# Crystals that contain arsenic and their calculated Young's modulus and elastic constant C44

This table covers 10 crystals that contain arsenic. For each crystal it gives the Young's modulus and elastic constant C44. The values come from calculations with SevenNet-0, run in SevenNet 0.13.0.

```
crystal              Young's modulus (GPa)  C44 (GPa)
NiAs2O6 (P-31m)                     169.14       42.2
GdMn2AlAs (I4mm)                     66.82       38.3
AlAs (wurtzite)                      87.03       30.7
Ga4SbAsP2 (P-42m)                    67.32       29.7
AlGa5As5P (P3m1)                     74.92       26.2
CaAgAs (P6_3/mmc)                    52.91       19.9
CaAuAs (P6_3/mmc)                    35.27       12.1
Ge3As4 (Fd-3m)                       11.16       11.6
AlGa3Cd4As4S4 (R3m)                  44.84       11.4
Ca2Al3As3 (P4mm)                     19.65        3.6
```

In most cases, the crystal with the higher Young's modulus also has the higher elastic constant C44. Compare AlGa5As5P with GdMn2AlAs. The Young's modulus is higher for AlGa5As5P (74.92 GPa against 66.82 GPa). The elastic constant C44 is lower for AlGa5As5P (26.2 GPa against 38.3 GPa). This runs against the tendency.

The elastic constant C44 ranges from 3.6 GPa for Ca2Al3As3 to 42.2 GPa for NiAs2O6. Of the crystals in the table, 3 contain calcium. For these, the elastic constant C44 averages 11.9 GPa. For the rest, it averages 27.2 GPa.